The table below lists the band gaps of 10 crystals of space group P2/m, calculated at the HSEsol level with VASP 6.6.1. The crystal structures used in these calculations had previously been relaxed at the r2SCAN level. The mean atomic mass given in the table follows from the composition alone and does not depend on the calculations.

| crystal | band gap (eV) | mean atomic mass (u) |
|---|---|---|
| PdSnTe2S2 | 0.00 | 90.74 |
| NbVO5 | 2.23 | 31.98 |
| Sc5InN6 | 1.50 | 35.30 |
| VCuI2F | 1.42 | 77.46 |
| VCuBr2F | 1.95 | 58.66 |
| Y5InN6 | 1.58 | 53.62 |
| VCuCl2F | 2.18 | 40.88 |
| Cu7AgO4 | 1.83 | 51.39 |
| Ga5InN6 | 1.14 | 45.62 |
| Al5InN6 | 4.75 | 27.81 |

A lower mean atomic mass is mostly found in crystals whose band gap is larger. Not all pairs follow the trend. For VCuBr2F, the band gap is larger than for Sc5InN6 (1.95 eV against 1.50 eV), while the mean atomic mass of VCuBr2F (58.66 u) is higher than that of Sc5InN6 (35.30 u). Among the crystals in the table, Al5InN6 has the largest band gap (4.75 eV), whereas PdSnTe2S2 has the smallest (0.00 eV). Replacing one element by its heavier group neighbour lowers the band gap at each step of the series VCuCl2F 2.18 eV, VCuBr2F 1.95 eV, VCuI2F 1.42 eV.